Calculations with r2SCAN in the unnamed code gave the density of states near the Fermi level, maximum shift of a host atom and outward shift of the neighbours of 10 point defects in crystals that contain carbon. The table shows the results.

```
crystal	crystal structure	defect	DOS within 0.4 eV of the Fermi level (states/eV per atom)	max. shift of a host atom (Å)	mean outward shift of neighbours (Å)
TiTa2NbC4	R3m	Nb-on-Ta antisite (site 2 of 2), cell of 32 atoms	0.31	0.014	0.01
TiW2CN2	P-6m2	N-on-C antisite, cell of 24 atoms	0.18	0.014	0.01
Hf2Ta3NbC6	Pm	Hf-on-Ta antisite (site 3 of 3), cell of 24 atoms	0.25	0.034	0.03
Hf2CN	P-3m1	N-on-C antisite, cell of 36 atoms	0.26	0.036	0.01
TaNbCN	Pmm2	C vacancy (next to 2 Nb and 4 Ta), cell of 31 atoms	0.44	0.051	0.05
Ti8C5	R-3m	C vacancy (site 1 of 3), cell of 25 atoms	0.57	0.070	0.06
Hf3W3C5	Cm	C vacancy (site 2 of 3), cell of 32 atoms	0.33	0.073	0.03
Ti3CN2	P-3m1	C vacancy, cell of 23 atoms	0.37	0.075	0.07
TaNb2C3	P2/m	Ta vacancy, cell of 23 atoms	0.30	0.099	0.06
La2C3	I-43d	La vacancy, cell of 39 atoms	0.46	0.382	0.21
```

The outward shift of the neighbours tends to follow the maximum shift of a host atom. When the maximum shift of a host atom is larger, the outward shift of the neighbours is mostly larger. The C vacancy in Hf3W3C5 and the C vacancy in TaNbCN break the pattern. The maximum shift of a host atom is 0.073 Å for the C vacancy in Hf3W3C5 and 0.051 Å for the C vacancy in TaNbCN. The outward shift of the neighbours is 0.03 Å for the C vacancy in Hf3W3C5 and 0.05 Å for the C vacancy in TaNbCN, so that of the C vacancy in Hf3W3C5 is smaller.